Log entry: minimum direct gap and effective electron mass of single layers

This entry collects minimum direct gap and effective electron mass of 10 single layers. We calculated everything with LDA, using GPAW. The structures used here were relaxed with rev-vdW-DF2 first.

```
crystal,minimum direct gap (eV),electron mass (mₑ)
Pb4Te2SeS,0.420,3.16
As4Te3S3,1.092,0.13
BAs,0.777,0.16
Mo2SeS3,1.647,0.53
GeSiO3,4.634,1.30
ZnSnS2,1.808,0.53
MoTeSe,1.296,0.63
PbBr2,2.942,0.31
ZnSnTe2,1.100,0.32
PbI2,2.803,0.26
```

- The minimum direct gap of GeSiO3 is largest in the table at 4.634 eV, while that of Pb4Te2SeS is smallest at 0.420 eV.
- We see no clear connection between minimum direct gap and effective electron mass for these crystals.
- Among the crystals, 4 contain tellurium. Their mean minimum direct gap is 0.977 eV, against 2.435 eV for the remaining ones.